# Formation energies of crystals of space group Fm-3m

Here are 8 crystals of space group Fm-3m together with their formation energies. These values are calculated, not measured: the method is PBEsol, and the program is GPAW. The mean atomic mass needs no calculation of the electronic structure. The formula is enough to give it.

| crystal | formation energy (eV/atom) | mean atomic mass (u) |
|---|---|---|
| Bi3Sb | 0.1227 | 187.2 |
| GaOs3 | 0.4710 | 160.1 |
| NbW7C8 | 0.0854 | 92.2 |
| ZrTaCl6 | −1.3572 | 60.6 |
| La2TiCoS6 | −1.4316 | 57.7 |
| Li3Pb | −0.3544 | 57.0 |
| Ca2TiBiO6 | −2.2996 | 43.3 |
| ZrB12 | −0.2316 | 17.0 |

Reading down the formation energy column, GaOs3 has the highest value at 0.4710 eV/atom, and Ca2TiBiO6 has the lowest at −2.2996 eV/atom. Comparing the columns, crystals with a higher formation energy mostly have a higher mean atomic mass as well. Compare ZrB12 and La2TiCoS6. ZrB12 has the higher formation energy, −0.2316 eV/atom against −1.4316 eV/atom. But its mean atomic mass, 17.0 u, is lower than the 57.7 u of La2TiCoS6.